The table below lists the surface energy, mean nearest-neighbour distance and electron affinity of 11 films that contain bismuth, calculated with PBEsol in SIESTA.

| crystal | crystal structure | film | surface energy (J/m²) | mean nearest-neighbour distance (Å) | electron affinity (eV) |
|---|---|---|---|---|---|
| Rb5Sr2Bi3(100) | I4/mmm | 11.7 Å | 0.372 | 3.5513 | 1.7 |
| Al2BiAs(11-20) | R3m | 8.6 Å | 0.526 | 2.5445 | 3.9 |
| GaInBiSb(11-20) | R3m | 9.1 Å | 0.383 | 2.7498 | 3.8 |
| BiVO4(110) | I4_1/amd | 10.3 Å | 0.588 | 1.8182 | 5.1 |
| LaNiBi(110) | half-Heusler | 11.7 Å | 1.181 | 2.6965 | 3.1 |
| GaInBiAs(11-20) | P3m1 | 6.5 Å | 0.426 | 2.5849 | 4.1 |
| CaMg2Bi2(0001) | P-3m1 | 7.6 Å | 0.635 | 2.9382 | 2.9 |
| YNiBi(110) | half-Heusler | 9.0 Å | 1.414 | 2.6477 | 3.2 |
| NaYBi(100) | I4/mmm | 4.8 Å | 0.649 | 3.1004 | 2.3 |
| Bi2O3(010) | P2_1/c | 12.1 Å | 0.521 | 2.1860 | 3.1 |
| LiLaBi2(100) | P4/nmm | 4.5 Å | 0.770 | 2.9782 | 3.7 |

Of all entries, Rb5Sr2Bi3(100) shows the largest mean nearest-neighbour distance and BiVO4(110) the smallest, with values of 3.5513 Å and 1.8182 Å. Crystals with a larger mean nearest-neighbour distance tend to have a smaller electron affinity. The comparison of GaInBiSb(11-20) with Bi2O3(010) departs from the trend: the mean nearest-neighbour distance is 2.7498 Å for GaInBiSb(11-20) and 2.1860 Å for Bi2O3(010), but the electron affinity is 3.8 eV and 3.1 eV, so GaInBiSb(11-20) has the larger value. LiLaBi2(100) and LaNiBi(110) form a further exception: the larger mean nearest-neighbour distance belongs to LiLaBi2(100) (2.9782 Å compared with 2.6965 Å), yet its electron affinity is larger (3.7 eV compared with 3.1 eV).